Using VASP and PBE+U, we determined the formation energy, band gap on the k-point mesh, net spin moment per atom outside the frozen 4f shells and volume per atom of 8 crystals of space group C2. The table summarizes these results. Zero stands for any gap under 0.1 eV.

<table>
<tr><th>crystal</th><th>formation energy (eV/atom)</th><th>gap on the k-point mesh (eV)</th><th>net moment per atom, without frozen 4f (μB)</th><th>volume per atom (Å³)</th></tr>
<tr><td>SrDyMn4O7</td><td>−2.48</td><td>0.0</td><td>0.000</td><td>14.30</td></tr>
<tr><td>NdFe3B4O12</td><td>−2.58</td><td>2.4</td><td>0.250</td><td>10.45</td></tr>
<tr><td>TbFe3B4O12</td><td>−2.59</td><td>2.5</td><td>0.250</td><td>10.26</td></tr>
<tr><td>LiSmCrO4</td><td>−2.70</td><td>1.0</td><td>0.286</td><td>12.09</td></tr>
<tr><td>Sr6Pr2Fe4O15</td><td>−2.72</td><td>3.0</td><td>0.000</td><td>16.46</td></tr>
<tr><td>PrNbCrO6</td><td>−2.97</td><td>1.2</td><td>0.222</td><td>13.08</td></tr>
<tr><td>ErTaCrO6</td><td>−3.13</td><td>1.1</td><td>0.222</td><td>12.37</td></tr>
<tr><td>PrNbVO6</td><td>−3.15</td><td>2.0</td><td>0.111</td><td>13.21</td></tr>
</table>

The data showed a general tendency for the volume per atom to be smaller where the net spin moment per atom outside the frozen 4f shells was larger. Against this tendency, the net spin moment per atom outside the frozen 4f shells of LiSmCrO4 (0.286 μB) exceeded that of TbFe3B4O12 (0.250 μB), while the volume per atom of LiSmCrO4, at 12.09 Å³, was larger than that of TbFe3B4O12, at 10.26 Å³. The mean net spin moment per atom outside the frozen 4f shells was 0.243 μB among the 3 crystals that contain chromium and 0.122 μB among the others.